Calculated density of states near the Fermi level and maximum shift of a host atom for nitrogen interstitials

The table below lists the density of states near the Fermi level and maximum shift of a host atom of 13 nitrogen interstitials, all calculated with PBE in VASP.

<table>
<tr><th>crystal</th><th>crystal structure</th><th>defect</th><th>DOS within 0.4 eV of the Fermi level (states/eV per atom)</th><th>max. shift of a host atom (Å)</th></tr>
<tr><td>HfTi2CN2</td><td>I4/mmm</td><td>N interstitial, cell of 31 atoms</td><td>0.31</td><td>0.66</td></tr>
<tr><td>Co3S4</td><td>Fd-3m</td><td>N interstitial, cell of 29 atoms</td><td>0.61</td><td>0.68</td></tr>
<tr><td>ZrHf7C8</td><td>P4/mmm</td><td>N interstitial, cell of 33 atoms</td><td>0.21</td><td>0.58</td></tr>
<tr><td>AlRu</td><td>CsCl type</td><td>N interstitial, cell of 33 atoms</td><td>0.67</td><td>0.34</td></tr>
<tr><td>Ir</td><td>fcc</td><td>N interstitial, cell of 28 atoms</td><td>0.94</td><td>0.21</td></tr>
<tr><td>MoB2</td><td>R-3m</td><td>N interstitial, cell of 25 atoms</td><td>0.22</td><td>0.36</td></tr>
<tr><td>LiPt</td><td>CsCl type</td><td>N interstitial, cell of 33 atoms</td><td>0.38</td><td>0.36</td></tr>
<tr><td>Ti2CN</td><td>Pmm2</td><td>N interstitial, cell of 33 atoms</td><td>0.59</td><td>1.27</td></tr>
<tr><td>TiTaNbC3</td><td>P3m1</td><td>N interstitial, cell of 25 atoms</td><td>0.31</td><td>0.17</td></tr>
<tr><td>Hf5CN4</td><td>R-3m</td><td>N interstitial, cell of 31 atoms</td><td>0.25</td><td>0.18</td></tr>
<tr><td>MoN</td><td>P6_3mc</td><td>N interstitial, cell of 33 atoms</td><td>0.43</td><td>0.35</td></tr>
<tr><td>TaNbC2</td><td>R-3m</td><td>N interstitial, cell of 33 atoms</td><td>0.31</td><td>0.31</td></tr>
<tr><td>WSi2</td><td>I4/mmm</td><td>N interstitial, cell of 28 atoms</td><td>0.16</td><td>0.22</td></tr>
</table>

Taken side by side, the maximum shift of a host atom and the density of states near the Fermi level of these crystals scatter without a clear pattern. The 3 crystals that contain titanium have a mean maximum shift of a host atom of 0.70 Å, the others one of 0.36 Å.